## Computed values of effective electron mass and band gap for crystals that contain iodine

Calculations with LDA, run in VASP, provide the effective electron mass and band gap of the 8 crystals that contain iodine listed below. All calculations start from geometries that had been relaxed with PBE. The mean atomic mass given in the table is derived from the composition rather than from the calculations.

```
crystal       structure  electron mass (mₑ)  mean atomic mass (u)  band gap (eV)
NaGeI3           P2_1/m               0.434                 95.26           2.18
RbGeI3           P2_1/m               0.560                107.76           2.20
TlGeI3           P2_1/m               0.335                131.54           1.83
Cs2SnI3Br3         Fmm2               0.308                111.66           0.42
TlPbI3             Cmcm               0.350                158.46           1.97
LiGaAsI             R3m               0.062                 69.62           0.56
Cs2SnI3Cl3         Fmm2               0.390                 96.84           0.69
Cs2SnI3BrCl2         Cm               0.347                101.78           0.59
```

As a rule, those crystals whose effective electron mass is larger also have a band gap that is larger. An exception is Cs2SnI3Br3 compared with LiGaAsI. Its effective electron mass is larger: 0.308 mₑ versus 0.062 mₑ. Its band gap is smaller: 0.42 eV versus 0.56 eV.

The band gap ranges from 0.42 eV for Cs2SnI3Br3 to 2.20 eV for RbGeI3. Although the effective electron mass of TlPbI3 (0.350 mₑ) is close to that of Cs2SnI3BrCl2 (0.347 mₑ), the two differ markedly in band gap, with 1.97 eV and 0.59 eV. For the 3 crystals that contain germanium, the band gap averages 2.07 eV. The other crystals have a mean value of 0.85 eV. Band gaps calculated with LDA are usually smaller than measured ones. Not every crystal considered here is necessarily one that can be made, because calculations of this kind do not show this, and some exist only on paper.